The table below lists the mean nearest-neighbour distance and surface energy of 13 films that contain titanium. All values were calculated with SevenNet-l3i5 in SevenNet 0.13.0.

```
crystal,crystal structure,film,mean nearest-neighbour distance (Å),surface energy (J/m²)
TiSe(10-10),NiAs type,11.6 Å,2.536,0.49
TiNbO4(010),Cmmm,13.7 Å,1.959,0.51
LiTiO2(001),I4_1/amd,6.3 Å,2.015,0.90
Ti2PBr(11-20),P-6m2,10.1 Å,2.511,1.03
TiAl4Cu(010),Amm2,7.9 Å,2.641,1.23
Ti2Co(001),I4/mmm,9.5 Å,2.556,1.32
TiSi(100),Cmmm,5.4 Å,2.678,1.38
TiSiN2O(010),Cc,5.8 Å,1.689,1.45
TiSi2(001),Fddd,8.5 Å,2.539,1.62
TiCoAuMo(110),P4mm,9.0 Å,2.561,1.64
TiMoN2(11-20),P-6m2,7.1 Å,2.068,2.01
TiCoSi(100),Pnma,9.2 Å,2.343,2.24
TiNbC(11-20),P3m1,6.2 Å,2.058,2.44
```

The surface energy does not appear to depend in any clear way on the mean nearest-neighbour distance for these crystals. TiSe(10-10) and TiCoAuMo(110) have nearly the same mean nearest-neighbour distance (2.536 Å and 2.561 Å), but their surface energies differ clearly: 0.49 J/m² against 1.64 J/m².